**Point defects in crystals that contain tellurium: defect formation energy and maximum shift of a host atom**

This table holds 8 point defects in crystals that contain tellurium. Each row gives the defect formation energy and maximum shift of a host atom, calculated with PBE+D3(BJ) in VASP.

| crystal | crystal structure | defect | defect formation energy (eV) | max. shift of a host atom (Å) |
|---|---|---|---|---|
| Hg2Sb2Te5 | P-3m1 | F interstitial, cell of 37 atoms | -1.6 | 0.785 |
| TaMoTeS3 | P3m1 | S vacancy (site 1 of 3), cell of 23 atoms | 3.5 | 0.056 |
| Mo4Te3SeS4 | P3m1 | Li interstitial, cell of 37 atoms | -1.5 | 0.125 |
| BiSbTeSe2 | R3m | Bi-on-Sb antisite, cell of 35 atoms | -0.3 | 0.094 |
| TaMoTe2S2 | P-6m2 | S vacancy, cell of 23 atoms | 3.4 | 0.460 |
| Bi2Sb2Te3Se3 | R3m | Se vacancy (site 2 of 3), cell of 29 atoms | 2.1 | 0.320 |
| NbTeSe | Cm | Te-on-Nb antisite (next to 2 Se and 4 Te), cell of 27 atoms | 3.8 | 0.647 |
| BiSbTe2Se | R3m | Bi-on-Sb antisite, +2.4% biaxial strain in the (0001) plane, cell of 35 atoms | -0.3 | 0.078 |

The maximum shift of a host atom of the F interstitial in Hg2Sb2Te5 is 0.785 Å. This is the largest value here. The smallest value belongs to the S vacancy in TaMoTeS3, at 0.056 Å. We find no clear link between the maximum shift of a host atom and the defect formation energy in these crystals.